For 9 films that contain tantalum, we compute the work function and mean nearest-neighbour distance with PBEsol, using VASP, and collect the results in the table below.

| crystal | crystal structure | film | work function (eV) | mean nearest-neighbour distance (Å) |
|---|---|---|---|---|
| Zr3Ta(10-10) | – | 11 Å, Ta at the surface | 4.1 | 2.9241 |
| Ta2W2Mo(010) | Fmm2 | 6.8 Å | 4.9 | 2.7107 |
| TaRu(11-20) | R-3m | 7.3 Å | 4.1 | 2.6329 |
| TaSi2(0001) | P6_422 | 6.6 Å | 4.3 | 2.5872 |
| TiTaSi2(11-20) | P-6m2 | 8.7 Å | 3.6 | 2.5611 |
| TaP2(100) | C2/m | 7.7 Å | 3.9 | 2.3878 |
| TaNbCN(010) | Pmm2 | 11.0 Å | 3.6 | 2.1414 |
| TaNbC2(001) | – | 9 Å, Nb at the surface | 3.6 | 2.1313 |
| LiTaO2(11-20) | P6_3/mmc | 5.8 Å | 3.1 | 1.9563 |

At 4.9 eV, the work function of Ta2W2Mo(010) is the largest work function in the table. The smallest work function belongs to LiTaO2(11-20), with 3.1 eV. As a rule, the table shows a larger mean nearest-neighbour distance for crystals whose work function is larger. The trend breaks for TaSi2(0001) and Zr3Ta(10-10). Although the work function of TaSi2(0001) is larger (4.3 eV, compared with 4.1 eV for Zr3Ta(10-10)), the mean nearest-neighbour distance of TaSi2(0001) is smaller (2.5872 Å, compared with 2.9241 Å).